**Minimum direct gaps of crystals that contain nitrogen**

The table lists the minimum direct gaps of 11 crystals that contain nitrogen, calculated with rSCAN in GPAW. We take the crystal structures from an earlier relaxation with rev-vdW-DF2. Unlike the other columns, the mean atomic mass follows directly from the formula.

| crystal | structure | minimum direct gap (eV) | mean atomic mass (u) |
|---|---|---|---|
| BN | wurtzite | 8.9 | 12.41 |
| BN | NiAs type | 5.6 | 12.41 |
| BN | Fmm2 | 5.1 | 12.41 |
| BN | P-6m2 | 5.0 | 12.41 |
| BN | P6_3/mmc | 4.1 | 12.41 |
| AlGaBN3 | Cmcm | 2.9 | 24.92 |
| AlN | P-6m2 | 2.3 | 20.49 |
| B6PN5 | R32 | 2.3 | 13.82 |
| GaN | P-6m2 | 2.1 | 41.87 |
| GaInBN3 | Cmcm | 1.0 | 39.56 |
| AlB3PN3 | P-6m2 | 0.6 | 16.55 |

A higher mean atomic mass tends to go with a smaller minimum direct gap. Compare AlGaBN3 with AlB3PN3: AlGaBN3 has the higher mean atomic mass (24.92 u versus 16.55 u) but the larger minimum direct gap (2.9 eV versus 0.6 eV). The minimum direct gap ranges from 0.6 eV for AlB3PN3 to 8.9 eV for BN (wurtzite).